### Calculated volume per atom and formation energy of crystals that contain aluminium

Using PBE in VASP 6.6.1, volume per atom and formation energy were calculated for 8 crystals that contain aluminium, and the table gives the results. Mean atomic masses are taken from the formula and are not results of the calculations.

| crystal | structure | volume per atom (Å³) | mean atomic mass (u) | formation energy (eV/atom) |
|---|---|---|---|---|
| AlGa2Sb2N | I-4m2 | 22.9 | 71 | 0.15 |
| TaNb2AlW4 | P4/mmm | 16.8 | 141 | 0.05 |
| Al3Ag | C2/m | 16.9 | 47 | 0.01 |
| Nd2Mn4Al3 | Cmce | 18.5 | 65 | −0.03 |
| Mn2Al3Si2 | Pnma | 13.5 | 35 | −0.18 |
| Al2GaBr9 | P-3m1 | 33.7 | 70 | −0.74 |
| AlCuSeO | R3m | 15.8 | 46 | −0.93 |
| LuSc3AlN5 | R3m | 11.3 | 41 | −1.70 |

In most cases, the mean atomic mass is higher where the volume per atom is larger. Compare Nd2Mn4Al3 with TaNb2AlW4: Nd2Mn4Al3 has the larger volume per atom, 18.5 Å³ against 16.8 Å³, and still its mean atomic mass (65 u) is lower than that of TaNb2AlW4 (141 u). A clear contrast appears between TaNb2AlW4 and Al3Ag: nearly equal in volume per atom (16.8 Å³, 16.9 Å³), they differ in mean atomic mass (141 u, 47 u).